For 12 point defects in crystals that contain iron, the distance to the site's neighbours and change in volume per atom were calculated with PET-OMat-S, using UPET, and the results are collected in the following table.

| crystal | crystal structure | defect | mean distance to neighbours (Å) | change in volume (%) |
|---|---|---|---|---|
| FePd3 | Cu3Au type | 25% Ni | 2.745 | −0.7 |
| FeNiPt2 | P4/mmm | 12.5% Co | 2.660 | 0.2 |
| Fe2GeSn | P-6m2 | 11.1% Ga | 2.644 | −1.4 |
| Ga2Fe6C | P4/mmm | 25% Zn | 2.629 | 0.3 |
| MnFeNi2 | P4/mmm | 12.5% Cu | 2.564 | 0.4 |
| Fe7CoNi6 | P4/mmm | 16.7% Cu | 2.560 | 0.8 |
| Fe3Co4Ni5 | Pmmm | 10% Ga | 2.534 | 1.3 |
| Fe2Co3Ni3 | Pmmm | 8.33% Mn | 2.524 | 0.4 |
| FeNi3 | Cu3Au type | 25% Zn | 2.523 | 0.6 |
| FeCo | P3m1 | 16.7% Ni | 2.505 | 1.5 |
| Al3FeCo4 | Im-3m | Mo-doped, cell of 32 atoms | 2.484 | 1.6 |
| Fe2B | I4/mcm | 25% Ga | 2.334 | 10.9 |

The largest distance to the site's neighbours in the table is found for FePd3 with 25% Ni, at 2.745 Å, and the smallest distance to the site's neighbours for Fe2B with 25% Ga, at 2.334 Å. Crystals with a larger distance to the site's neighbours are generally found to have a smaller change in volume per atom, although the trend is not followed in every case. If Fe7CoNi6 with 16.7% Cu is compared with Fe2Co3Ni3 with 8.33% Mn, the tendency is seen to be reversed. The distance to the site's neighbours of Fe7CoNi6 with 16.7% Cu (2.560 Å) is larger than that of Fe2Co3Ni3 with 8.33% Mn (2.524 Å), whereas its change in volume per atom (0.8 %) is larger than that of Fe2Co3Ni3 with 8.33% Mn (0.4 %).